The table contains 11 films that contain tin together with their surface energy and mean nearest-neighbour distance, which were calculated with MACE-MPA-0 in MACE 0.3.16.

| crystal | crystal structure | film | surface energy (J/m²) | mean nearest-neighbour distance (Å) |
|---|---|---|---|---|
| SnPbTeSe(100) | P4/nmm | 6.6 Å | 0.32 | 2.86 |
| SnO2(100) | rutile | 7.2 Å | 1.15 | 2.05 |
| Ge2SnO6(001) | C2/c | 10.6 Å | 1.23 | 1.81 |
| Cs2SnI4Br2(110) | Imm2 | 20.6 Å | 0.03 | 3.06 |
| CuAuSn2(11-20) | P-6m2 | 8.6 Å | 0.60 | 2.66 |
| CdAuSn8(010) | C222 | 11.8 Å | 0.37 | 2.90 |
| AuSnAs(100) | C2 | 6.7 Å | 0.34 | 2.59 |
| SnPb3O6(11-20) | R-3 | 5.9 Å | 0.42 | 2.12 |
| Si2GeSnC2(100) | I-4m2 | 6.9 Å | 1.06 | 2.01 |
| AgSnTeSe(11-20) | R3m | 6.3 Å | 0.30 | 2.76 |
| HfSnO4(001) | P2/c | 10.6 Å | 1.19 | 2.06 |

Crystals with a higher surface energy tended to have a smaller mean nearest-neighbour distance. CdAuSn8(010) and AgSnTeSe(11-20) went against this. With 0.37 J/m², CdAuSn8(010) had a higher surface energy than AgSnTeSe(11-20), which had 0.30 J/m². Even so, the mean nearest-neighbour distance of CdAuSn8(010), 2.90 Å, was larger than that of AgSnTeSe(11-20), 2.76 Å.